## Calculated band gaps of crystals that contain aluminium

This table covers 9 crystals that contain aluminium. Its columns give the band gaps, computed with HSE06@PBE using GPAW. One point on the geometry. The structures come from an earlier relaxation with PBE+D3(BJ). One column is different. The mean atomic mass comes from the formula, not from the calculations.

| crystal | mean atomic mass (u) | band gap (eV) |
|---|---|---|
| AlBiO3 (R-3) | 57 | 4.079 |
| AlBiO3 (R3c) | 57 | 3.993 |
| AlBiO3 (R3m) | 57 | 3.948 |
| AlB2N3 (Amm2) | 15 | 3.920 |
| Al3B5N8 (Pm) | 15 | 2.801 |
| Ga3AlN4 (P-6m2) | 37 | 2.605 |
| AlB5P3N3 (C2) | 18 | 1.883 |
| Al2B4SbN5 (Amm2) | 24 | 1.320 |
| NbAlAs2Br2 (Pm) | 72 | 0.744 |

The band gap and the mean atomic mass do not track each other here. Knowing one tells you little about the other.